Calculated defect formation energy, maximum shift of a host atom, outward shift of the neighbours and gap between filled and empty levels for point defects in crystals that contain gallium

The numbers in this table are calculated, not measured: defect formation energy, maximum shift of a host atom, outward shift of the neighbours and gap between filled and empty levels for 12 point defects in crystals that contain gallium, from rev-vdW-DF2 runs in VASP 6.6.1.

| crystal | crystal structure | defect | defect formation energy (eV) | max. shift of a host atom (Å) | mean outward shift of neighbours (Å) | gap between filled and empty levels (eV) |
|---|---|---|---|---|---|---|
| Ga2TeSe | P6_3mc | Se-on-Te antisite, cell of 32 atoms | -0.55 | 0.06 | -0.06 | 0.30 |
| Ga3InS4 | P3m1 | S vacancy (site 4 of 4), cell of 31 atoms | 3.10 | 0.14 | -0.14 | 0.42 |
| Ga4SeS3 | P3m1 | S vacancy (site 2 of 3), −0.8% biaxial strain in the (0001) plane, cell of 31 atoms | 3.04 | 0.16 | -0.16 | 0.48 |
| Ga2NiS4 | C2/m | S vacancy (4-fold site), cell of 27 atoms | 1.59 | 1.35 | -0.33 | 0.00 |
| GaBS2 | P-6m2 | Ga-on-B antisite, cell of 32 atoms | -0.26 | 0.30 | 0.30 | 1.25 |
| GaInSe2 | P3m1 | Ga vacancy (site 2 of 2), cell of 31 atoms | 2.22 | 1.14 | -0.54 | 0.00 |
| GaIn3Se2S2 | R3m | In-on-Ga antisite, +2.4% biaxial strain in the (0001) plane, cell of 32 atoms | -0.11 | 0.15 | 0.14 | 0.14 |
| Ga4Se3S | P3m1 | S-on-Se antisite (site 4 of 6), cell of 48 atoms | -0.35 | 0.05 | -0.05 | 0.72 |
| Ga2SeS | R3m | S vacancy, cell of 27 atoms | 3.16 | 0.25 | -0.22 | 0.62 |
| GaInS2 | P6_3mc | In-on-Ga antisite, cell of 32 atoms | 0.20 | 0.20 | 0.14 | 0.90 |
| Ga8Te2Se3S3 | P1 | Ga vacancy (site 5 of 8), cell of 31 atoms | 2.14 | 1.20 | -0.25 | 0.00 |
| Ga7InTe3Se5 | P3m1 | Te-on-Se antisite (site 1 of 5), cell of 48 atoms | 0.41 | 0.10 | 0.10 | 0.12 |

Among the crystals, 9 contain sulfur. Their mean gap between filled and empty levels is 0.50 eV, against 0.14 eV for the remaining ones. In most cases the crystal with the larger outward shift of the neighbours also has the larger gap between filled and empty levels. The Te-on-Se antisite in Ga7InTe3Se5 and the S vacancy in Ga2SeS don't fit this. The outward shift of the neighbours of the Te-on-Se antisite in Ga7InTe3Se5 is larger (0.10 Å vs. -0.22 Å), but its gap between filled and empty levels of 0.12 eV is smaller than the 0.62 eV of the S vacancy in Ga2SeS.

Defect energies are for neutral defects, with atoms exchanged with the pure elements.